**Computed electron affinity and band gap of sheets that contain cadmium**

The table lists the electron affinity and band gap of 6 sheets that contain cadmium, calculated with PBE+D3(BJ) in SIESTA.

| crystal | form | electron affinity (eV) | band gap (eV) |
|---|---|---|---|
| CdI2 | 2 layers | 3.71 | 2.4 |
| ZnCdP2S6 | 2 layers | 3.96 | 2.2 |
| CdSnBr6 | single layer | 5.01 | 1.8 |
| MgCdCl4 | single layer | 3.48 | 4.4 |
| ZnCd3Cl8 | 2 layers | 3.97 | 4.0 |
| ZnCd2Cl6 | single layer | 3.56 | 4.3 |

The calculations placed MgCdCl4 at the top of the range in band gap, with 4.4 eV, and CdSnBr6 at the bottom, with 1.8 eV. A larger band gap was, as a rule, accompanied by a smaller electron affinity.

The comparison of ZnCd3Cl8 with CdI2 ran counter to this: a band gap of 4.0 eV against 2.4 eV came with an electron affinity of 3.97 eV against 3.71 eV, so the electron affinity of ZnCd3Cl8 was larger. Grouping the crystals showed a mean band gap of 4.2 eV for the 3 that contain chlorine, against 2.1 eV for all others.